Listed here are 9 crystals with the cubic perovskite structure that contain fluorine with their lattice parameter a and band gap. The values come from calculations with PBE, run in CP2K. Being fixed by the formula, the mean atomic mass is listed for reference and was not calculated.

| crystal | a (Å) | band gap (eV) | mean atomic mass (u) |
|---|---|---|---|
| CsPbF3 | 4.93 | 2.9 | 79.4 |
| RbNbF3 | 4.38 | 0.0 | 47.1 |
| CsCaF3 | 4.59 | 6.9 | 46.0 |
| KSnF3 | 4.75 | 1.9 | 43.0 |
| RbZnF3 | 4.20 | 3.6 | 41.6 |
| RbVF3 | 4.24 | 1.8 | 38.7 |
| KCaF3 | 4.48 | 6.1 | 27.2 |
| NaMgF3 | 3.99 | 5.8 | 20.9 |
| LiMgF3 | 3.95 | 5.7 | 17.6 |

In most cases, a crystal whose lattice parameter a is larger also has a higher mean atomic mass. Against the trend, KSnF3 combines a larger lattice parameter a than RbNbF3 (4.75 Å versus 4.38 Å) with a lower mean atomic mass (43.0 u versus 47.1 u).

Another exception is formed by KCaF3 and RbZnF3, since KCaF3 combines the larger lattice parameter a (4.48 Å, versus 4.20 Å for RbZnF3) with a mean atomic mass that is lower (27.2 u, versus 41.6 u). The lattice parameter a ranges from 3.95 Å for LiMgF3 to 4.93 Å for CsPbF3.